Crystals that contain phosphorus compared by minimum optical phonon frequency and Young's modulus

For 8 crystals that contain phosphorus, the table gives the minimum optical phonon frequency and Young's modulus that PET-OMat-S calculations in UPET 0.3.1 yield.

| crystal | min. optical phonon at Γ (cm⁻¹) | Young's modulus (GPa) |
|---|---|---|
| Al4SbAs2P (Cm) | 60.6 | 93 |
| FeMoBiP (Pm) | 68.2 | 100 |
| Al2Ga3As4P (R3m) | 46.9 | 101 |
| Al5In3P8 (Cm) | 50.7 | 102 |
| Al5As3P2 (I-4m2) | 75.6 | 106 |
| Zn2SiSnP4 (I-4) | 95.0 | 115 |
| Al3Ga3As2PN3 (P31m) | 94.4 | 117 |
| ScMnNi2P2 (Pmc2_1) | 122.3 | 181 |

In most cases, a crystal with a higher minimum optical phonon frequency also shows a higher Young's modulus. The tendency does not hold for Al4SbAs2P and Al2Ga3As4P. Although Al4SbAs2P has a higher minimum optical phonon frequency (60.6 cm⁻¹ against 46.9 cm⁻¹), its Young's modulus is lower than that of Al2Ga3As4P (93 GPa against 101 GPa).